Density of states near the Fermi level and Fermi velocity across crystals that contain antimony

Below are 10 crystals that contain antimony. For each one, the table shows the density of states near the Fermi level and Fermi velocity that come out of our LDA calculations in Elk 10.4.9. The geometry comes from another method: we relax each crystal structure with r2SCAN before computing anything else.

\begin{tabular}{lrr}
\hline
crystal & DOS within 0.2 eV of the Fermi level (states/eV per atom) & mean Fermi velocity (×10⁵ m/s) \\
\hline
TiSb (zinc blende) & 1.63 & 1.843 \\
Ba3Sb (Fm-3m) & 1.52 & 3.112 \\
TiSb (P6\_3/mmc) & 1.40 & 2.111 \\
TiSb (NiAs type) & 0.93 & 2.397 \\
NiSb (zinc blende) & 0.83 & 6.808 \\
NiSb (rock salt) & 0.64 & 8.752 \\
GaInSb2 (R-3m) & 0.59 & 8.960 \\
NiSb (NiAs type) & 0.52 & 6.089 \\
AlSb (I-4m2) & 0.40 & 11.293 \\
InBSb2 (R3m) & 0.19 & 4.457 \\
\hline
\end{tabular}

If we compare any two crystals, the one with the higher density of states near the Fermi level most often has the lower Fermi velocity. One exception shows up with NiSb (rock salt) and InBSb2: NiSb (rock salt) has the higher density of states near the Fermi level (0.64 states/eV per atom against 0.19 states/eV per atom), and still its Fermi velocity is higher, 8.752 ×10⁵ m/s against 4.457 ×10⁵ m/s. If we split the table, the 3 crystals that contain titanium average 1.32 states/eV per atom in density of states near the Fermi level, while the rest average 0.67 states/eV per atom. Of all these crystals, InBSb2 shows the lowest density of states near the Fermi level at 0.19 states/eV per atom, while TiSb (zinc blende) reaches 1.63 states/eV per atom, the highest density of states near the Fermi level here.